The table lists the Fermi velocity, density and transverse speed of sound of 9 crystals of the CsCl type, which I calculated with PBEsol in ABINIT. The mean atomic mass requires no calculation beyond the formula itself.

\begin{tabular}{lrrrr}
\hline
crystal & mean Fermi velocity (×10⁵ m/s) & density (g/cm³) & mean atomic mass (u) & transverse speed of sound (km/s) \\
\hline
LiIn & 12.4 & 5.4 & 60.88 & 2.03 \\
AlRu & 5.6 & 8.0 & 64.03 & 3.81 \\
VMo & 6.9 & 8.7 & 73.45 & 2.96 \\
CaIn & 8.7 & 4.7 & 77.45 & 2.24 \\
LaZn & 4.3 & 6.7 & 102.14 & 2.00 \\
TaNb & 5.4 & 12.9 & 136.93 & 1.99 \\
ZrOs & 9.4 & 13.6 & 140.73 & 2.78 \\
LuAg & 6.3 & 10.9 & 141.42 & 1.83 \\
LuAu & 7.1 & 14.7 & 185.97 & 1.69 \\
\hline
\end{tabular}

Most crystals with a higher transverse speed of sound have a lower mean atomic mass. This does not hold for VMo and LiIn. With 2.96 km/s against 2.03 km/s, VMo has the higher transverse speed of sound, yet its mean atomic mass is higher: 73.45 u against 60.88 u. The transverse speed of sound ranges from 1.69 km/s for LuAu to 3.81 km/s for AlRu.